Crystals of space group P-3m1 compared by net spin moments per atom

For 14 crystals of space group P-3m1, the following table gives the net spin moments per atom as calculated with r2SCAN in VASP 6.6.1. For the geometry, we relied on structures that had already been relaxed with PBE. Unlike the other columns, the mean atomic mass needs no calculation: it comes straight from the formula.

| crystal | net moment per atom (μB) | mean atomic mass (u) |
|---|---|---|
| SrMn2As2 | 0.000 | 69 |
| CoRu5 | 0.268 | 94 |
| Sr2MnSnO6 | 0.300 | 44 |
| Hf2TiCrN4 | 0.326 | 64 |
| LiTl2FeF6 | 0.500 | 59 |
| Ni2CuO3 | 0.500 | 38 |
| VWSb2 | 0.512 | 120 |
| Fe5NiTe6 | 1.034 | 92 |
| VMnAs2 | 1.171 | 64 |
| Nd2SeO2 | 1.200 | 80 |
| VMnSb2 | 1.334 | 87 |
| NaFe2O3 | 1.500 | 30 |
| VMnBi2 | 1.532 | 131 |
| Mn9Ag2IrN3 | 2.172 | 63 |

Knowing the net spin moment per atom of a crystal here tells you little about its mean atomic mass. The series VMnAs2 1.171 μB, VMnSb2 1.334 μB, VMnBi2 1.532 μB changes only one element, each time to the next one down the group, and the net spin moment per atom goes up every time.